# The lattice parameter b, lattice parameter c, maximum zone-centre phonon frequency without LO shift and minimum optical phonon frequency of crystals of space group Fddd that contain silicon from calculation

Here we turn to 6 crystals of space group Fddd that contain silicon. Their lattice parameter b, lattice parameter c, maximum zone-centre phonon frequency without LO shift and minimum optical phonon frequency, as listed in the table, come from calculations with PET-MAD-S 1.6 performed in UPET.

| crystal | b (Å) | c (Å) | max. phonon at Γ, no LO shift (cm⁻¹) | min. optical phonon at Γ (cm⁻¹) |
|---|---|---|---|---|
| ZrSi2 | 8.7206 | 8.96 | 347.94 | 156.4 |
| HfSi2 | 8.5620 | 8.90 | 348.77 | 127.7 |
| NbSi2 | 8.3735 | 8.68 | 410.91 | 186.8 |
| TaSi2 | 8.3159 | 8.66 | 418.60 | 114.2 |
| TiSi2 | 8.2141 | 8.50 | 425.53 | 201.5 |
| VSi2 | 7.8812 | 8.34 | 491.10 | 197.4 |

Sorted by lattice parameter b, the crystals fall in exactly the reverse order of that obtained by sorting them by maximum zone-centre phonon frequency without LO shift. At the upper end of the lattice parameter b values stands ZrSi2 with 8.7206 Å. The lower end is held by VSi2, with 7.8812 Å.